**Calculated volume per atom, band gap, density and formation energy for crystals that contain zinc**

Below are 12 crystals that contain zinc, each with its volume per atom, band gap, density and formation energy as calculated with LDA in CP2K.

```
crystal     structure  volume per atom (Å³)  band gap (eV)  density (g/cm³)  formation energy (eV/atom)
ZnAg        CsCl type                14.767           0.00              9.7                      -0.064
InGaZnO4         Imma                11.326           1.65              6.6                      -1.865
MgZn2CdO4        P3m1                12.567           0.51              5.5                      -1.750
ZnSiGe2Te2        R3m                25.340           0.00              5.4                       0.042
ZnAl2SiAs4      I-42m                21.590           1.30              4.3                      -0.331
Mg2Zn3Se5         R3m                23.356           1.42              4.5                      -0.861
MgZnGe2O6          R3                 9.577           3.16              5.7                      -2.138
ZnSn             Pbca                22.019           0.00              6.9                       0.180
Zn3HgSeS3        P3m1                20.875           0.74              5.7                      -0.684
ZnTe3N           C2/m                23.464           0.00              6.5                       0.333
MgZnSiGeP4        I-4                19.817           1.29              3.3                      -0.298
MgZn3SeS3        P3m1                20.361           1.53              4.0                      -0.981
```

The formation energy ranges from -2.138 eV/atom for MgZnGe2O6 up to 0.333 eV/atom for ZnTe3N. Crystals with a larger band gap mostly have a lower formation energy. ZnAl2SiAs4 and MgZn2CdO4 go against this. ZnAl2SiAs4 has the larger band gap, 1.30 eV to 0.51 eV, while its formation energy of -0.331 eV/atom is higher than the -1.750 eV/atom of MgZn2CdO4. Averaged over the 3 crystals that contain oxygen, the formation energy is -1.918 eV/atom. Over the remaining ones it is -0.296 eV/atom.

With LDA, volumes usually come out a little small, and densities correspondingly a little high.